**Calculated surface energy, density of states near the Fermi level and mean nearest-neighbour distance for films that contain ruthenium**

The table lists the surface energy, density of states near the Fermi level and mean nearest-neighbour distance of 9 films that contain ruthenium, calculated with LDA in VASP.

| crystal | crystal structure | film | surface energy (J/m²) | DOS within 0.2 eV of the Fermi level (states/eV per atom) | mean nearest-neighbour distance (Å) |
|---|---|---|---|---|---|
| Al6NiRu(11-20) | P-6m2 | 4.2 Å | 1.5 | 0.373 | 2.43 |
| AlRu(001) | P2_13 | 7.1 Å | 2.5 | 0.898 | 2.46 |
| Al4CuRu(11-20) | R-3m | 4.0 Å | 1.6 | 0.700 | 2.41 |
| Ru5Si3(100) | Pbam | 10.4 Å | 2.9 | 0.882 | 2.38 |
| NiRu(100) | C2/m | 8.3 Å | 2.8 | 1.366 | 2.50 |
| VRuO4(010) | Cmmm | 9.9 Å | 1.3 | 0.681 | 1.85 |
| RuWN2(11-20) | P3m1 | 5.6 Å | 1.9 | 0.666 | 1.95 |
| NbAlRu2(110) | Heusler | 4.3 Å | 2.8 | 0.815 | 2.50 |
| FeCoRuSi(110) | F-43m | 4.0 Å | 2.5 | 0.890 | 2.37 |

As a tendency, the density of states near the Fermi level was higher for crystals with a higher surface energy. Ru5Si3(100) and AlRu(001) did not follow this tendency. Ru5Si3(100) had the higher surface energy of the two (2.9 J/m² against 2.5 J/m²), but its density of states near the Fermi level of 0.882 states/eV per atom was lower than the 0.898 states/eV per atom of AlRu(001).